The table below gives the electron affinity, ionisation energy and band gap of 11 films with (11-20) faces. All values come from WC calculations carried out in SIESTA 5.4.2. The crystal structures used here come from an earlier relaxation with PBE.

```
crystal             crystal structure             film  electron affinity (eV)  ionisation energy (eV)  band gap (eV)
KCaCO3F(11-20)                  P-6m2            5.2 Å                     0.9                     5.3            4.4
YAlO3(11-20)                     R-3c            5.3 Å                     2.1                     6.2            4.1
MgZnO2(11-20)                    P3m1            6.6 Å                     3.3                     5.6            2.3
Si5Ge(11-20)                     P3m1  5.9 Å, H-capped                     3.3                     4.8            1.4
Al2In3As2P3(11-20)                R3m            4.1 Å                     3.5                     5.4            1.9
SiGe3Sn2(11-20)                  P3m1  8.5 Å, H-capped                     3.6                     4.5            0.8
In2SbP(11-20)                    P3m1            8.9 Å                     3.8                     4.9            1.1
AlInBAs3(11-20)                  P3m1            3.9 Å                     3.9                     5.3            1.5
HgSnCO(11-20)                     R3m            3.6 Å                     4.1                     4.9            0.8
GaAlP2(11-20)                     R3m           11.7 Å                     4.2                     5.4            1.1
MgZn2HgO4(11-20)                 P3m1            6.7 Å                     4.3                     5.4            1.1
```

Averaged over the 5 crystals that contain oxygen, the band gap is 2.5 eV. For the rest of the table it is 1.3 eV. The band gap and the electron affinity largely run against each other: where the band gap is larger, the electron affinity is usually smaller. GaAlP2(11-20) and SiGe3Sn2(11-20) depart from the trend. With a band gap of 1.1 eV, GaAlP2(11-20) exceeds SiGe3Sn2(11-20) (0.8 eV), yet the electron affinity of GaAlP2(11-20), 4.2 eV, is larger than that of SiGe3Sn2(11-20), 3.6 eV.